Below are calculated values of the maximum zone-centre phonon frequency without LO shift, lattice thermal conductivity at 300 K, minimum optical phonon frequency and Poisson's ratio for 7 crystals that contain indium. The method is PET-OMAD-S+D3(BJ), and the program is UPET.

```
crystal     structure  max. phonon at Γ, no LO shift (cm⁻¹)  lattice thermal conductivity at 300 K (W/(m K))  min. optical phonon at Γ (cm⁻¹)  Poisson's ratio
Al2InSb2As      I-4m2                                   341                                             8.13                               40            0.321
AlGaInP3         Imm2                                   435                                            29.74                               66            0.303
AlGaIn4P6        P3m1                                   439                                            24.07                               34            0.308
Y3Sc2InN6       P-3m1                                   614                                            10.54                               80            0.234
YSc2In2N5         R3m                                   633                                            10.73                               88            0.251
AlInO3            R3m                                   655                                            30.23                              183            0.307
Sc2Al3InN6      P-3m1                                   744                                            15.01                               98            0.224
```

- The table shows a link between the two properties. A higher minimum optical phonon frequency mostly comes with a higher maximum zone-centre phonon frequency without LO shift.
- Compare Al2InSb2As with AlGaIn4P6. The minimum optical phonon frequency is higher for Al2InSb2As (40 cm⁻¹) than for AlGaIn4P6 (34 cm⁻¹). Still, the maximum zone-centre phonon frequency without LO shift of Al2InSb2As is lower, at 341 cm⁻¹ against 439 cm⁻¹.
- The mean maximum zone-centre phonon frequency without LO shift is 664 cm⁻¹ for the 3 crystals that contain scandium. It is 468 cm⁻¹ for the remaining crystals.